In the table below are the density of states near the Fermi level, density and mean nearest-neighbour distance of 8 crystals of three elements. These values were not taken from elsewhere but calculated by us with rev-vdW-DF2 in CP2K. The mean atomic mass depends only on the formula, so it is not an outcome of the calculations.

```
crystal   structure  DOS within 0.2 eV of the Fermi level (states/eV per atom)  density (g/cm³)  mean atomic mass (u)  mean nearest-neighbour distance (Å)
WPBr          P-6m2                                                        0.9              8.6                  98.2                                2.568
NbMoSe4       P-6m2                                                        0.5              6.5                  84.1                                2.585
ZrGeSb       P4/nmm                                                        0.4              7.2                  95.2                                2.881
HfPtTe4        P2/m                                                        0.4              8.3                 147.3                                2.794
ZnGeS3          R3m                                                        0.3              4.0                  46.8                                2.403
Ge2Sn5C3       P3m1                                                        0.2              5.9                  77.5                                2.327
Zr2TiC3       P-3m1                                                        0.2              6.1                  44.4                                2.281
ScNbS4         P2/m                                                        0.1              3.6                  44.4                                2.477
```

The table suggests that a higher mean atomic mass goes, more often than not, with a larger mean nearest-neighbour distance. This tendency does not hold everywhere. Ge2Sn5C3 has a higher mean atomic mass than ScNbS4 (77.5 u against 44.4 u), yet its mean nearest-neighbour distance of 2.327 Å is smaller than the 2.477 Å of ScNbS4.